### Volume per atom, density and density of states near the Fermi level of crystals that contain molybdenum

We use VASP with PBEsol to calculate the volume per atom, density and density of states near the Fermi level of 10 crystals that contain molybdenum. The table shows the results.

| crystal | structure | volume per atom (Å³) | density (g/cm³) | DOS within 0.2 eV of the Fermi level (states/eV per atom) |
|---|---|---|---|---|
| TaMo3 | Cu3Au type | 16.20 | 12.0 | 1.521 |
| Ta3Mo | P2/m | 17.01 | 15.6 | 1.041 |
| TiCu2AgMo | I4mm | 14.09 | 8.9 | 0.902 |
| WMo | P3m1 | 15.94 | 14.6 | 0.783 |
| WMo | P2_1/m | 15.54 | 14.9 | 0.516 |
| NbW2Mo2 | Fmmm | 15.87 | 13.7 | 0.493 |
| ZrMoSi3Ge | Amm2 | 15.07 | 6.3 | 0.399 |
| ZrHfMoN3 | Imm2 | 11.52 | 9.8 | 0.387 |
| Zr2Nb2MoC5 | R-3m | 11.53 | 7.6 | 0.329 |
| VZn6Mo | P4/mmm | 13.57 | 8.2 | 0.311 |

Most crystals follow one pattern here: the higher the density of states near the Fermi level, the larger the volume per atom. TiCu2AgMo does not follow this trend. Its density of states near the Fermi level is higher than that of NbW2Mo2 (0.902 states/eV per atom against 0.493 states/eV per atom), but its volume per atom is smaller (14.09 Å³ against 15.87 Å³). The volume per atom ranges from 11.52 Å³ for ZrHfMoN3 up to 17.01 Å³ for Ta3Mo.